## Computed linear thermal expansion coefficient at 300 K and lattice parameter a of crystals of space group P-43m that contain phosphorus

The table lists 18 crystals of space group P-43m that contain phosphorus with their linear thermal expansion coefficient at 300 K and lattice parameter a. All values were calculated with PBEsol in VASP.

```
crystal     linear thermal expansion at 300 K (×10⁻⁶/K)  a (Å)
GaIn3P4                                             4.7   5.77
AlB3P4                                              3.3   4.78
Ga4Sb3P                                             6.0   5.94
Al4AsP3                                             3.1   5.52
In3BP4                                              4.9   5.53
Li4Zn4AsP3                                         15.2   5.73
Al4SbP3                                             3.4   5.64
Ga4As3P                                             5.9   5.61
Ga4PN3                                              5.1   4.74
Cu3PSe4                                             9.2   5.45
Li4Zn4PN3                                          18.3   5.08
Al3BP4                                              3.4   5.24
Al4As3P                                             3.7   5.63
Ga4P3N                                              5.1   5.20
In4PN3                                              4.6   5.21
In4AsP3                                             4.7   5.93
Li4Zn4As3P                                         16.0   5.83
In4As3P                                             5.0   6.04
```

Of all entries, Li4Zn4PN3 has the largest linear thermal expansion coefficient at 300 K (18.3 ×10⁻⁶/K). At the other end stands Al4AsP3, with 3.1 ×10⁻⁶/K. Knowing the lattice parameter a of a crystal in this table does not tell us much about its linear thermal expansion coefficient at 300 K. A similar lattice parameter a does not imply a similar linear thermal expansion coefficient at 300 K. For GaIn3P4 the values are 5.77 Å and 4.7 ×10⁻⁶/K. For Li4Zn4AsP3 they are 5.73 Å and 15.2 ×10⁻⁶/K. A single element changes in the series Al4As3P 3.7 ×10⁻⁶/K, Ga4As3P 5.9 ×10⁻⁶/K, In4As3P 5.0 ×10⁻⁶/K, each time to the one below it. The linear thermal expansion coefficient at 300 K rises at some steps and falls at others.